Table 1 lists the formation energy and band gap of 19 crystals that contain oxygen, calculated at the LDA level with GPAW.

| crystal | structure | formation energy (eV/atom) | band gap (eV) |
|---|---|---|---|
| Mg3SiO | Pm-3m | −1.1573 | 0.0 |
| La2AlFeO6 | P4/mmm | −3.2019 | 0.0 |
| Zr3NbO8 | Pmm2 | −3.5844 | 0.0 |
| SrCaTa2O6 | Imm2 | −3.2346 | 0.0 |
| CdCuO2 | P4/mmm | −0.8942 | 0.0 |
| Ca2TiMnO6 | P4/mmm | −2.9983 | 0.0 |
| NbO2 | fluorite | −2.7926 | 0.0 |
| ZnSnO3 | C2/m | −1.8625 | 0.9 |
| TiGeO4 | I4_1md | −2.6671 | 1.3 |
| YNbO4 | P-4m2 | −3.3952 | 1.7 |
| BaTi2PbO6 | P4/mmm | −3.0420 | 1.8 |
| LaTaO4 | P-4m2 | −3.2823 | 1.9 |
| LaAl2InO6 | R32 | −3.0876 | 2.0 |
| Sc2GaInO6 | P-3m1 | −2.8154 | 2.3 |
| ScAl2BiO6 | I-42m | −2.9329 | 2.7 |
| SiGeO4 | P-42_1m | −2.5340 | 3.1 |
| LaLu2YO6 | P-3m1 | −3.7959 | 3.1 |
| LiTaO3 | Cmcm | −2.8156 | 3.7 |
| Si3GeO8 | R3m | −2.6624 | 4.6 |

Comparing the band gap with the formation energy across the table reveals no clear trend.